**Layer spacing and mean nearest-neighbour distance across sheets that contain phosphorus**

What follows is a table of 19 sheets that contain phosphorus. The layer spacing and mean nearest-neighbour distance in it were calculated at the PBE+D3(BJ) level with VASP.

| crystal | form | layer spacing (Å) | mean nearest-neighbour distance (Å) |
|---|---|---|---|
| InPN2 | 3 layers | 7.20 | 1.8096 |
| Ni3P3TeCl3 | 2 layers | 6.59 | 2.2510 |
| Ni2PBr2Cl | 2 layers | 7.49 | 2.3428 |
| ScNbPS2 | 3 layers | 8.77 | 2.4843 |
| MoPBr | 4 layers | 6.17 | 2.4920 |
| WPBr | 3 layers | 6.18 | 2.4995 |
| CuSbPCl | 2 layers | 7.14 | 2.5080 |
| TaPbPCl | 2 layers | 9.51 | 2.5410 |
| CdHgPCl | 2 layers | 7.05 | 2.5491 |
| TiPI | 4 layers | 6.03 | 2.5596 |
| ZrPCl | 3 layers | 5.97 | 2.5783 |
| Hg2PBr | 2 layers | 7.35 | 2.5787 |
| Hg2PI | 3 layers | 7.68 | 2.6147 |
| CaNiPI | 3 layers | 7.33 | 2.6217 |
| ScNbPTe2 | 2 layers | 9.71 | 2.6580 |
| InP | 4 layers | 4.24 | 2.6814 |
| ZrPI | 2 layers | 6.32 | 2.6987 |
| InBiPCl | 2 layers | 7.71 | 2.7826 |
| La2PI2 | 2 layers | 10.82 | 3.0739 |

There is no clear trend linking layer spacing and mean nearest-neighbour distance among the entries here. The mean nearest-neighbour distance ranges from 1.8096 Å for InPN2 up to 3.0739 Å for La2PI2.